Calculations with PET-OMAD-S, performed in UPET 0.3.1, provide the maximum zone-centre phonon frequency without LO shift, mean nearest-neighbour distance, shear modulus and density of the 8 crystals of space group Imm2 that contain antimony shown below.

| crystal | max. phonon at Γ, no LO shift (cm⁻¹) | mean nearest-neighbour distance (Å) | shear modulus (GPa) | density (g/cm³) |
|---|---|---|---|---|
| Al2Ga3Sb4As | 335.70 | 2.601 | 28.22 | 4.98 |
| B3SbAsP | 711.05 | 2.061 | 95.69 | 5.08 |
| AlB4Sb5 | 599.95 | 2.308 | 54.81 | 5.72 |
| Al2InSb3 | 304.34 | 2.687 | 24.29 | 4.80 |
| BiSb3Te5Se | 146.71 | 3.038 | 10.50 | 7.12 |
| Ga3SbAsP | 326.40 | 2.453 | 35.13 | 5.13 |
| In3SbAsP | 286.41 | 2.637 | 22.65 | 5.42 |
| Al3SbAsP | 396.78 | 2.464 | 32.75 | 3.57 |

There is a general tendency for the shear modulus to be lower when the mean nearest-neighbour distance is larger. The tendency does not hold for Al2InSb3 and In3SbAsP: Al2InSb3 has the larger mean nearest-neighbour distance of the two, 2.687 Å against 2.637 Å, but its shear modulus, 24.29 GPa, is higher than that of In3SbAsP, 22.65 GPa. Values of the shear modulus extend from 95.69 GPa in the case of B3SbAsP to 10.50 GPa in the case of BiSb3Te5Se.